### Young's modulus and minimum optical phonon frequency for a set of crystals that contain molybdenum

Data: Young's modulus and minimum optical phonon frequency of 8 crystals that contain molybdenum, each value calculated in the unnamed plane-wave code with PBEsol.

| crystal | structure | Young's modulus (GPa) | min. optical phonon at Γ (cm⁻¹) |
|---|---|---|---|
| CoNiCuMo | I-4m2 | 242.95 | 185.84 |
| Ti3MoSi2 | Fmm2 | 285.17 | 163.70 |
| Ru2WMo | P4/mmm | 345.55 | 123.14 |
| Ti2TaMoSi4 | Pmm2 | 146.34 | 82.29 |
| TaW3Mo | Fmm2 | 340.62 | 75.29 |
| ZnMoN2 | P6_3/mmc | 301.07 | 67.28 |
| AlIrWMo | Pmmm | 284.77 | 66.86 |
| Nb5Mo3 | P4/mmm | 202.69 | 59.20 |

Highest value of Young's modulus: Ru2WMo, 345.55 GPa. Lowest value: Ti2TaMoSi4, 146.34 GPa. For these crystals, the Young's modulus gives no clear indication of the minimum optical phonon frequency. The Young's modulus is almost equal for Ti3MoSi2 and AlIrWMo, at 285.17 GPa and 284.77 GPa. Their minimum optical phonon frequency differs clearly: 163.70 cm⁻¹ against 66.86 cm⁻¹.